**Calculated outward shift of the neighbours, defect formation energy and maximum shift of a host atom for point defects in crystals that contain zirconium**

Values of outward shift of the neighbours, defect formation energy and maximum shift of a host atom were calculated for 12 point defects in crystals that contain zirconium using PET-MAD-S 1.6+D3(BJ) in UPET 0.3.1 and are tabulated here.

```
crystal      crystal structure                                               defect  mean outward shift of neighbours (Å)  defect formation energy (eV)  max. shift of a host atom (Å)
ZrSeS                     C2/m                   S-on-Se antisite, cell of 36 atoms                                   0.0                         -0.46                          0.030
ZrHf2Se3S3                P3m1                  Hf-on-Zr antisite, cell of 36 atoms                                   0.0                          0.01                          0.029
Zr2Se3S                     Cm                   Se-on-S antisite, cell of 36 atoms                                   0.0                          0.47                          0.029
Zr2SeS3                   P3m1     Se-on-S antisite (site 3 of 3), cell of 54 atoms                                   0.0                          0.50                          0.032
ZrHf3Se2S6                  Cm     Se-on-S antisite (site 4 of 6), cell of 24 atoms                                   0.0                          0.53                          0.044
ZrSnSe4                  P-3m1          Se vacancy (next to 3 Sn), cell of 23 atoms                                   0.0                          1.67                          0.596
Zr2TiSe4S2                P3m1           Se vacancy (site 2 of 4), cell of 35 atoms                                   0.1                          3.30                          0.130
ZrTiPb2O6                 P4mm                         Pb vacancy, cell of 29 atoms                                   0.3                          4.68                          0.728
Mg2ZrTiS6                   R3           Mg vacancy (site 2 of 2), cell of 39 atoms                                   0.0                          5.13                          0.206
Zr2Sn2Se5S3                 Cm  Zr vacancy (next to 2 S and 4 Se), cell of 23 atoms                                  -0.2                          7.39                          1.227
ScZrAgSe4                 Imma                         Zr vacancy, cell of 27 atoms                                   0.0                          7.68                          0.281
Zr2HfS6                  P-3m1                         Zr vacancy, cell of 35 atoms                                   0.3                          7.85                          1.250
```

- A mean maximum shift of a host atom of 0.266 Å is found for the 9 crystals that contain selenium. The other crystals average 0.728 Å.
- As a rule, the defect formation energy rises as the maximum shift of a host atom rises, although individual crystals deviate.
- Compare the Se vacancy in ZrSnSe4 and the Mg vacancy in Mg2ZrTiS6: the maximum shift of a host atom is 0.596 Å for the Se vacancy in ZrSnSe4 and 0.206 Å for the Mg vacancy in Mg2ZrTiS6, so the Se vacancy in ZrSnSe4 has the larger maximum shift of a host atom. Its defect formation energy is nevertheless lower, at 1.67 eV against 5.13 eV.

Only neutral defects are considered, and atoms are exchanged with the pure elements in the energies given.